The change in volume per atom, substitution energy and distance to the site's neighbours given below for 8 point defects in crystals that contain ruthenium come from calculations with LDA in VASP.

| crystal | crystal structure | defect | change in volume (%) | substitution energy (eV) | mean distance to neighbours (Å) |
|---|---|---|---|---|---|
| Al4Ni2AgRu | P4/mmm | Cu-doped, cell of 32 atoms | −1.4 | −0.6 | 2.50 |
| TiAlRu2 | Heusler | Si-doped, cell of 32 atoms | −0.5 | −0.7 | 2.55 |
| Al8Cu3Ru | C222 | Zn-doped, cell of 36 atoms | 0.9 | 0.5 | 2.59 |
| MnRu2Sb | Heusler | Co-doped, cell of 32 atoms | −0.5 | 0.4 | 2.63 |
| Hf2Ru2AsP | P-6 | Ge-doped, cell of 36 atoms | 0.1 | 0.2 | 2.65 |
| Sr2TiRuO6 | P4/mmm | La-doped, cell of 40 atoms | 0.3 | −1.6 | 2.69 |
| TiNbAl2Ru4 | P4/mmm | Hg-doped, cell of 32 atoms | 1.4 | 3.2 | 2.69 |
| AlRu | CsCl type | Sb-doped, cell of 32 atoms | 2.1 | 1.5 | 2.75 |

Of all the crystals listed, Sb-doped AlRu has the largest distance to the site's neighbours (2.75 Å) and Cu-doped Al4Ni2AgRu the smallest (2.50 Å). The distance to the site's neighbours and the change in volume per atom broadly rise together: a larger distance to the site's neighbours usually comes with a larger change in volume per atom. Ge-doped Hf2Ru2AsP and Zn-doped Al8Cu3Ru run against this tendency. Although the distance to the site's neighbours of Ge-doped Hf2Ru2AsP is larger, 2.65 Å as against 2.59 Å, its change in volume per atom (0.1 %) is smaller than that of Zn-doped Al8Cu3Ru (0.9 %).